The table below lists the mean nearest-neighbour distance and band gap of 10 films that contain magnesium, all calculated with PBE in GPAW.

```
crystal,crystal structure,film,mean nearest-neighbour distance (Å),band gap (eV)
YMg(110),CsCl type,13.4 Å,3.252,0.0
Ca6MgAu(010),C2/m,8.7 Å,3.136,0.0
Mg2Ge(111),antifluorite,11.1 Å,2.740,0.5
Li2MgGe2Sn(11-20),R3m,4.5 Å,2.682,0.4
MgCuAs(001),P4/nmm,12.6 Å,2.635,0.0
MgS(001),rock salt,15.7 Å,2.578,2.8
MgCdSe2(11-20),P3m1,4.3 Å,2.544,2.6
MgCdS2(11-20),P3m1,6.2 Å,2.436,2.5
MgZn3O4(10-10),–,"11 Å, Mg at the surface",1.949,1.2
MgTi2O5(001),Cmcm,5.1 Å,1.826,2.8
```

There is a general tendency for the band gap to be smaller where the mean nearest-neighbour distance is larger. One exception concerns MgS(001) and MgZn3O4(10-10). The mean nearest-neighbour distance is larger for MgS(001) (2.578 Å) than for MgZn3O4(10-10) (1.949 Å), while the band gap of MgS(001), at 2.8 eV, is larger than that of MgZn3O4(10-10), at 1.2 eV.